For 17 point defects in crystals that contain scandium, the maximum shift of a host atom, defect formation energy and gap between filled and empty levels were calculated with r2SCAN in VASP. The results are given below.

| crystal | crystal structure | defect | max. shift of a host atom (Å) | defect formation energy (eV) | gap between filled and empty levels (eV) |
|---|---|---|---|---|---|
| LuScTa2O8 | P2 | Ta vacancy (site 1 of 2), cell of 23 atoms | 0.832 | 16.826 | 0.380 |
| YScN2 | Pmmn | O interstitial, cell of 33 atoms | 0.497 | 0.072 | 0.534 |
| LaScAl2O6 | Imm2 | Sc-on-La antisite, cell of 40 atoms | 0.347 | 0.862 | 4.071 |
| MgScGaO4 | Imma | Ga vacancy, cell of 27 atoms | 0.316 | 9.253 | 0.000 |
| Sc2TaNbO8 | P2 | Nb interstitial, cell of 25 atoms | 0.176 | 3.810 | 0.126 |
| Sc2CdO4 | spinel | Sc-on-Cd antisite, cell of 28 atoms | 0.158 | -3.414 | 0.000 |
| Sc4AlN5 | C2/m | N vacancy (next to 1 Al and 5 Sc), cell of 29 atoms | 0.137 | 3.950 | 0.000 |
| Sc5Al3N8 | P-6m2 | Al-on-Sc antisite (site 3 of 3), cell of 48 atoms | 0.133 | 0.628 | 1.764 |
| Sc5GaN6 | C2/m | N vacancy (site 2 of 2), cell of 35 atoms | 0.132 | 3.646 | 0.000 |
| Sc3InN4 | Pmmm | N vacancy (site 3 of 3), cell of 31 atoms | 0.129 | 2.966 | 0.000 |
| Sc2AlN3 | Cmcm | Sc-on-Al antisite, cell of 24 atoms | 0.111 | -1.892 | 0.655 |
| YSc2In2N5 | R3m | Y-on-Sc antisite (site 2 of 2), cell of 30 atoms | 0.075 | 0.524 | 1.159 |
| Sc5InN6 | P-3m1 | In-on-Sc antisite (site 3 of 3), cell of 36 atoms | 0.063 | 4.751 | 1.076 |
| YSc5N6 | P2/m | Y-on-Sc antisite (site 2 of 3), cell of 24 atoms | 0.060 | 0.930 | 0.345 |
| ScInN2 | R-3m | Sc-on-In antisite, cell of 28 atoms | 0.051 | -4.465 | 2.116 |
| MgSc2S4 | spinel | Mg vacancy, cell of 27 atoms | 0.039 | 6.035 | 0.000 |
| ScAlO3 | R32 | O vacancy (next to 2 Al), cell of 39 atoms | 0.035 | 7.299 | 2.121 |

No consistent trend links the maximum shift of a host atom to the gap between filled and empty levels across these crystals.